Results for point defects in crystals that contain titanium: density of states near the Fermi level, change in volume per atom and distance to the site's neighbours

All values in the table come from PBE calculations in VASP, and they cover the density of states near the Fermi level, change in volume per atom and distance to the site's neighbours of 10 point defects in crystals that contain titanium.

```
crystal,crystal structure,defect,DOS within 0.4 eV of the Fermi level (states/eV per atom),change in volume (%),mean distance to neighbours (Å)
Ti6NbN7,R-3m,14.3% C,0.424,0.902,2.15
Ti7NbC4,R3m,12.5% Cl,0.753,2.390,2.34
HfTi2N3,P-3m1,"Se-doped, cell of 24 atoms",0.430,6.148,2.46
Ti3SiB2,P6_3/mmc,25% N,0.480,-3.411,2.15
Zr2TiPtSi4,Pm,6.25% Zn,0.515,-0.871,2.73
TiTaSi2,R-3m,14.3% Zr,0.536,0.946,2.66
TiN,rock salt,"In-doped, cell of 32 atoms",0.388,2.478,2.21
TiCoNiSi3,R3m,"Mo-doped, −1% biaxial strain in the (0001) plane, cell of 24 atoms",0.269,-0.418,2.60
Ti3WCN,Imm2,20% Mo,0.522,-0.004,2.07
TiSi2,Cmcm,12.5% Ge,0.303,1.820,2.62
```

The distance to the site's neighbours and the density of states near the Fermi level don't seem to be related in any clear way here.